Bulk modulus, estimated Vickers hardness, longitudinal speed of sound and Poisson's ratio in a set of crystals that contain antimony

What follows is a table of bulk modulus, estimated Vickers hardness, longitudinal speed of sound and Poisson's ratio for 9 crystals that contain antimony, computed with PET-OMAD-S in UPET.

| crystal | bulk modulus (GPa) | estimated Vickers hardness (GPa) | longitudinal speed of sound (km/s) | Poisson's ratio |
|---|---|---|---|---|
| Ga4SbAsP2 (I-42m) | 66.12 | 6 | 4.90 | 0.25 |
| Ga3SbAs2 (Imm2) | 58.51 | 5 | 4.43 | 0.24 |
| AlIn3Sb2P2 (Amm2) | 53.98 | 4 | 4.16 | 0.31 |
| AlIn2SbAs2 (Imm2) | 52.53 | 4 | 4.11 | 0.29 |
| Al2GaInSb3As (Pm) | 49.76 | 4 | 4.08 | 0.29 |
| Al3GaInSb5 (Cm) | 48.76 | 4 | 4.15 | 0.27 |
| GaIn4BSb6 (Cm) | 47.93 | 3 | 3.62 | 0.31 |
| AlGa2InSb4 (Pmm2) | 46.62 | 4 | 3.86 | 0.28 |
| AlGaIn3Sb5 (Cm) | 45.65 | 3 | 3.74 | 0.29 |

In general, a higher Poisson's ratio goes with a lower estimated Vickers hardness in this table. An exception shows up with AlIn3Sb2P2, whose Poisson's ratio of 0.31 is higher than that of AlGaIn3Sb5 (0.29). Its estimated Vickers hardness, 4 GPa, is nonetheless higher than the 3 GPa of AlGaIn3Sb5. Averaged over the 4 crystals that contain arsenic, the Poisson's ratio is 0.27, compared with 0.29 for the rest.